The following table collects calculated values of the density of states near the Fermi level and mean nearest-neighbour distance for 8 crystals that contain palladium. Each value was obtained with PBE, as implemented in CP2K.

```
crystal   structure  DOS within 0.2 eV of the Fermi level (states/eV per atom)  mean nearest-neighbour distance (Å)
TiPdSi2      P2_1/m                                                      0.352                                 2.44
BaPd2AsP       P4mm                                                      0.373                                 2.67
TiAl2Pd3      P-3m1                                                      0.403                                 2.69
LaGa3Pd2     P6/mmm                                                      0.412                                 2.77
Au5PdSn2       Pmm2                                                      0.298                                 2.93
PdPtSbP        P3m1                                                      0.492                                 2.61
PdPb2        I4/mcm                                                      0.520                                 3.03
Ag2PdSn          Pm                                                      0.396                                 2.88
```

The density of states near the Fermi level ranges from 0.298 states/eV per atom for Au5PdSn2 to 0.520 states/eV per atom for PdPb2. There is no discernible relation between the mean nearest-neighbour distance and the density of states near the Fermi level in these data.